Crystals of space group I422, Debye temperature, lattice parameter a and bulk modulus

Here are 10 crystals of space group I422. Their Debye temperature, lattice parameter a and bulk modulus were calculated with PET-OMAD-S in UPET.

```
crystal	elastic Debye temperature (K)	a (Å)	bulk modulus (GPa)
InTlAg2I4	112.4	8.1947	22
Ta4BC	428.7	5.6448	258
In4CuAg	172.0	6.7610	66
KNaAl2Te4	189.2	8.3226	22
AuRhPb4	141.0	7.0139	74
HgRhPb4	127.8	7.2333	67
PtRhPb4	158.8	6.8239	84
V10SiPbB4	634.9	5.8260	195
ZnAl4Pd	331.0	6.1504	102
AuPdPb4	126.2	7.1169	64
```

- Crystals with a higher Debye temperature mostly have a smaller lattice parameter a.
- KNaAl2Te4 and AuRhPb4 go against this: KNaAl2Te4 has the higher Debye temperature (189.2 K vs 141.0 K), yet its lattice parameter a is larger (8.3226 Å vs 7.0139 Å).
- The Debye temperature ranges from 112.4 K for InTlAg2I4 to 634.9 K for V10SiPbB4.